## Maximum atomic spin moments across crystals of space group Im-3 that contain oxygen

Maximum atomic spin moments, calculated with r2SCAN in VASP 6.6.1, for 13 crystals of space group Im-3 that contain oxygen. Values are below. Note on geometry. Relaxed earlier with PBE+U, a different method. Mean atomic mass was taken from the chemical formula. No calculation involved.

| crystal | mean atomic mass (u) | max. spin moment of an atom (μB) |
|---|---|---|
| SrTi4Fe3O12 | 31.9 | 3.65 |
| CaCr7O12 | 29.8 | 3.03 |
| LiMn3Ni4O12 | 29.9 | 3.70 |
| Mn5Ni3O12 | 32.1 | 4.60 |
| CaTi4Co3O12 | 30.0 | 2.66 |
| V4Mn3TlO12 | 38.2 | 4.23 |
| KCr4Ni3O12 | 30.8 | 2.49 |
| Cr7AgO12 | 33.2 | 2.99 |
| NaTi4Ni3O12 | 29.1 | 1.46 |
| YAl4Ni3O12 | 28.2 | 0.95 |
| Mn3Cr4AgO12 | 33.6 | 3.81 |
| Mn7TlO12 | 39.0 | 3.85 |
| CaMn3Sn4O12 | 43.6 | 4.54 |

Crystals with a higher mean atomic mass mostly have a larger maximum atomic spin moment too. Not without exceptions. Compare KCr4Ni3O12 and CaCr7O12. KCr4Ni3O12 has the higher mean atomic mass, 30.8 u against 29.8 u. But its maximum atomic spin moment is smaller, 2.49 μB against 3.03 μB. Average maximum atomic spin moment: 4.12 μB over the 6 crystals that contain manganese, 2.46 μB over all others. Mn5Ni3O12 has the largest maximum atomic spin moment in the table, 4.60 μB. YAl4Ni3O12 has the smallest, 0.95 μB.